# Screening crystals of three elements by densities of states near the Fermi level

This screening covered 16 crystals of three elements. Their densities of states near the Fermi level were computed with WC in FLEUR MaX-R8.1 and are collected in the table. All calculations start from structures previously relaxed with PBEsol. Mean atomic masses were not computed in this study but derived from the formulas.

| crystal | structure | DOS within 0.2 eV of the Fermi level (states/eV per atom) | mean atomic mass (u) |
|---|---|---|---|
| TaWSe4 | Cmmm | 0.661 | 113.45 |
| Ga2PN | P3m1 | 0.084 | 46.11 |
| BaFe2P2 | I4/mmm | 0.506 | 62.19 |
| HfNi2Sb | P6_3/mmc | 0.696 | 104.41 |
| HfTiSi2 | Pmc2_1 | 0.271 | 70.63 |
| Hf4AlGa3 | Pmmm | 0.700 | 118.76 |
| InCuSn | Cm | 0.342 | 99.03 |
| TiTaCu2 | Pmmm | 0.937 | 88.98 |
| InTlBi2 | P3m1 | 0.121 | 184.29 |
| WSiGe | I4mm | 0.163 | 94.85 |
| AlCoRh | P3m1 | 0.874 | 62.94 |
| InAg2Au2 | P3m1 | 0.292 | 144.90 |
| ZrHf2C3 | P-3m1 | 0.144 | 80.71 |
| RuBiO3 | R3c | 0.622 | 71.61 |
| Cd3Te2Se | P-3m1 | 0.340 | 111.90 |
| TaAl6W | Cmmm | 0.358 | 65.84 |

TiTaCu2 has the highest density of states near the Fermi level in the set, at 0.937 states/eV per atom, while the lowest density of states near the Fermi level belongs to Ga2PN, at 0.084 states/eV per atom. We see no consistent pattern linking density of states near the Fermi level to mean atomic mass among these crystals. For the other crystals the mean density of states near the Fermi level is 0.397 states/eV per atom, whereas the 3 crystals that contain tantalum average 0.652 states/eV per atom.